Calculated with r2SCAN+D3(BJ) in the unnamed plane-wave code, the maximum shift of a host atom, density of states near the Fermi level and defect formation energy of 8 point defects in crystals that contain germanium are collected in the table below.

```
crystal       crystal structure                                                       defect  max. shift of a host atom (Å)  DOS within 0.4 eV of the Fermi level (states/eV per atom)  defect formation energy (eV)
SiGeSn                     P3m1                  Ge vacancy (next to 4 Si), cell of 23 atoms                            2.1                                                       0.18                          2.00
Ge2Sn3                     R-3m                  Sn vacancy (next to 4 Sn), cell of 29 atoms                            0.6                                                       0.23                          1.49
SiGe2SnSe4S4                 Pm   Sn-on-S antisite (next to 2 Ge and 1 Si), cell of 24 atoms                            0.4                                                       0.21                          0.82
Si4Ge3Sn4C5                  Pm                   Sn vacancy (site 1 of 4), cell of 31 atoms                            0.3                                                       0.17                          2.81
GeSeS                     P-3m1                                  S vacancy, cell of 53 atoms                            0.3                                                       0.20                          1.51
Zr2TaGe2                 P4/mbm                                 Ta vacancy, cell of 39 atoms                            0.1                                                       0.48                          2.61
Li4MgHg2Ge                  R3m           Li-on-Hg antisite (14-fold site), cell of 32 atoms                            0.1                                                       0.24                          0.29
Si3Ge7C4                    R3m  Ge-on-Si antisite (next to 3 Ge and 1 Si), cell of 42 atoms                            0.0                                                       0.14                          0.22
```

The highest density of states near the Fermi level in the table belongs to the Ta vacancy in Zr2TaGe2 (0.48 states/eV per atom), the lowest to the Ge-on-Si antisite in Si3Ge7C4 (0.14 states/eV per atom). Density of states near the Fermi level and defect formation energy do not appear to be related in any clear way here. Splitting the table, the 4 crystals that contain silicon average 0.17 states/eV per atom in density of states near the Fermi level, while the remaining ones average 0.29 states/eV per atom. Each defect is neutral, and its energy is given for atoms exchanged with the pure elements.